## Minimum direct gaps of crystals of space group P3m1

Using rev-vdW-DF2 in CP2K, we obtained the minimum direct gaps of 11 crystals of space group P3m1. The table shows them. The crystal structures were relaxed with PBEsol beforehand. Mean atomic masses are taken from the formula alone.

| crystal | mean atomic mass (u) | minimum direct gap (eV) |
|---|---|---|
| TiSi5C6 | 22 | 1.37 |
| AlInP2 | 51 | 1.54 |
| Ga3AlN4 | 37 | 2.28 |
| Zn2Pb2SeS3 | 90 | 1.34 |
| Cd2Pb2SeS3 | 102 | 1.23 |
| AlBP2 | 25 | 1.28 |
| Zn3TeSeS | 72 | 0.20 |
| ScAlBN3 | 21 | 2.71 |
| Mg2Zn3CdO6 | 38 | 1.34 |
| Al2GaAs2P | 51 | 1.32 |
| Hg2Pb2SeS3 | 124 | 0.28 |

Mean atomic mass and minimum direct gap mostly run in opposite directions. A higher mean atomic mass usually comes with a smaller minimum direct gap. Compare AlInP2 with AlBP2. The mean atomic mass of AlInP2 is higher, at 51 u against 25 u. But its minimum direct gap is larger, at 1.54 eV against 1.28 eV. Along Zn2Pb2SeS3 1.34 eV, Cd2Pb2SeS3 1.23 eV, Hg2Pb2SeS3 0.28 eV, the minimum direct gap goes down at each step. The series differs in one element, which moves down its group.